For 8 films that contain oxygen, the minimum direct gap and electron affinity were calculated with r2SCAN, using the unnamed code. The results are given in the table below.

```json
[
  {"crystal": "GeO2(100)", "crystal structure": "rutile", "film": "8.9 Å", "minimum direct gap (eV)": 3.02, "electron affinity (eV)": 5.825},
  {"crystal": "Mg2ZnCdO4(010)", "crystal structure": "Amm2", "film": "16.0 Å", "minimum direct gap (eV)": 1.48, "electron affinity (eV)": 4.484},
  {"crystal": "SiO2(0001)", "crystal structure": "P3_221", "film": "7.3 Å", "minimum direct gap (eV)": 4.41, "electron affinity (eV)": 4.414},
  {"crystal": "CdSO4(100)", "crystal structure": "Pmn2_1", "film": "9.8 Å", "minimum direct gap (eV)": 4.00, "electron affinity (eV)": 4.348},
  {"crystal": "MgCd2O3(11-20)", "crystal structure": "P3m1", "film": "5.2 Å", "minimum direct gap (eV)": 1.65, "electron affinity (eV)": 4.031},
  {"crystal": "TiO2(001)", "crystal structure": "Pnma", "film": "18.1 Å", "minimum direct gap (eV)": 3.20, "electron affinity (eV)": 3.820},
  {"crystal": "TeO2(100)", "crystal structure": "P4_12_12", "film": "9.7 Å", "minimum direct gap (eV)": 3.36, "electron affinity (eV)": 2.672},
  {"crystal": "Sr2Ca2Bi2O(100)", "crystal structure": "Imm2", "film": "4.8 Å", "minimum direct gap (eV)": 0.81, "electron affinity (eV)": 1.835}
]
```

At the upper end of the minimum direct gap values is SiO2(0001), with 4.41 eV. At the lower end is Sr2Ca2Bi2O(100), with 0.81 eV. In this table, the minimum direct gap and the electron affinity show no clear relation to each other.